Crystals of the Cu3Au type: density, lattice parameter a and density of states near the Fermi level

Calculations with r2SCAN+SOC in VASP supply the density, lattice parameter a and density of states near the Fermi level of 7 crystals of the Cu3Au type, which the following table sets side by side. The formula alone fixes the mean atomic mass, so this column is not a computed result.

```
crystal  density (g/cm³)  a (Å)  DOS within 0.2 eV of the Fermi level (states/eV per atom)  mean atomic mass (u)
Au3Pt               19.4  4.070                                                       0.46                196.50
YPt3                16.3  4.098                                                       0.66                168.54
PtRh3               14.8  3.840                                                       1.43                125.95
Pd3Pt               14.2  3.918                                                       1.73                128.59
YPb3                10.3  4.861                                                       0.54                177.63
ScIn3                7.1  4.495                                                       0.47                 97.35
ScAl3                3.1  4.086                                                       0.30                 31.48
```

- Au3Pt has the highest density in the table, 19.4 g/cm³, while ScAl3 has the lowest, 3.1 g/cm³.
- Crystals with a higher mean atomic mass mostly have a higher density as well.
- The trend does not hold for YPb3 and PtRh3. The mean atomic mass of YPb3 (177.63 u) exceeds that of PtRh3 (125.95 u), while the density of YPb3 (10.3 g/cm³) is lower than the 14.8 g/cm³ of PtRh3.
- YPb3 has the heavier atoms, yet it is the less dense of the two. The reason is that its atoms take up more room, with a volume per atom of 28.723 Å³ against 14.156 Å³ for PtRh3, and density is mean atomic mass divided by volume per atom.
- The 4 crystals that contain platinum have a mean density of 16.2 g/cm³, while the others average 6.8 g/cm³.